### A table of computed net spin moments per atom for crystals that contain manganese

This table gives computed net spin moments per atom for 9 crystals that contain manganese. The calculations used LDA as implemented in Quantum ESPRESSO. Before computing these properties, we relaxed each structure with PBEsol. Unlike the other columns, the mean atomic mass comes from the formula.

```
crystal             net moment per atom (μB)  mean atomic mass (u)
Mn5CdSe (P4/mmm)                         0.0                    67
MnPt (P4/mmm)                            0.0                   125
MnSe2 (Pnma)                             0.0                    71
Sc2MnFeSi2 (P-4m2)                       0.5                    43
MnFeNi9Pt (P4mm)                         0.9                    70
TiMnO3 (R-3)                             1.0                    30
MnFePt6 (P4/mmm)                         1.1                   160
Mn2NiAuSb2 (R3m)                         1.5                   102
MnCo3 (R-3m)                             1.9                    58
```

The mean atomic mass barely separates MnSe2 (71 u) from MnFeNi9Pt (70 u). The net spin moment per atom does, with 0.0 μB against 0.9 μB. No systematic dependence of the net spin moment per atom on the mean atomic mass appears in these data.

Whether every crystal here can be made is not settled by such calculations. Some of them are known only on paper.